Below are 14 crystals with the rock-salt structure. For each, the table gives Young's modulus, Poisson's ratio, bulk modulus and lattice parameter a, calculated with rev-vdW-DF2 in VASP 6.6.1.

| crystal | Young's modulus (GPa) | Poisson's ratio | bulk modulus (GPa) | a (Å) |
|---|---|---|---|---|
| CdSe | 76.8 | 0.305 | 65.6 | 5.70 |
| ZnO | 177.4 | 0.331 | 174.5 | 4.31 |
| PbTe | 62.9 | 0.248 | 41.6 | 6.52 |
| ScN | 389.6 | 0.189 | 208.5 | 4.49 |
| TlI | 17.8 | 0.323 | 16.7 | 6.98 |
| SnSe | 76.2 | 0.254 | 51.5 | 6.03 |
| NiO | 141.9 | 0.357 | 165.2 | 4.15 |
| CdO | 129.6 | 0.342 | 136.6 | 4.74 |
| GeSe | 106.4 | 0.202 | 59.5 | 5.64 |
| CuTe | 64.3 | 0.361 | 77.2 | 5.47 |
| InN | 247.6 | 0.253 | 166.8 | 4.68 |
| TiN | 476.8 | 0.224 | 288.2 | 4.23 |
| SnS | 81.6 | 0.263 | 57.5 | 5.81 |
| GeS | 120.6 | 0.196 | 66.0 | 5.41 |

In most cases, the bulk modulus is lower when the lattice parameter a is larger. This is a tendency, not a law. Take ScN and NiO. ScN has the larger lattice parameter a, 4.49 Å against 4.15 Å. But its bulk modulus is higher, 208.5 GPa against 165.2 GPa. The largest lattice parameter a belongs to TlI (6.98 Å). The smallest lattice parameter a belongs to NiO (4.15 Å).